### The densities of selected crystals of four elements, as calculated

For 9 crystals of four elements, we report the densities as obtained from calculations with HSE06, run in VASP 6.6.1. No calculation is needed for the mean atomic mass, which is obtained from the composition given by the formula.

```
crystal,structure,density (g/cm³),mean atomic mass (u)
AlBPN,P3m1,3.0,20.69
Zn2AlAgS4,I-42m,4.0,49.23
Mn5HgSe2S4,P3m1,4.3,63.46
ZnAg2SnS4,I-42m,4.7,66.01
MgAlSbTe,R3m,4.0,75.16
MgAg2SnSe4,I-42m,5.1,84.33
MgSnBiP,I2_12_12_1,5.3,95.74
CsRbPb2Br6,P4/mmm,4.4,111.22
AgHgSI,Pmma,6.4,116.86
```

In general, the mean atomic mass follows the density: where the density is higher, the mean atomic mass is usually higher too. An example that runs the other way is MgAg2SnSe4, whose density of 5.1 g/cm³ is higher than the 4.4 g/cm³ of CsRbPb2Br6, while its mean atomic mass, 84.33 u, is lower than the 111.22 u found for CsRbPb2Br6. Even with heavier atoms, CsRbPb2Br6 ends up less dense than MgAg2SnSe4, because its volume per atom of 42.154 Å³ exceeds the 27.573 Å³ of MgAg2SnSe4 by enough to compensate. Since density is simply mean atomic mass over volume per atom, nothing else is needed to explain this. Of all entries, AgHgSI has the highest density, at 6.4 g/cm³, while AlBPN has the lowest density, at 3.0 g/cm³. Splitting the table into the 3 crystals that contain aluminium and all others gives mean densities of 3.7 g/cm³ and 5.0 g/cm³, respectively.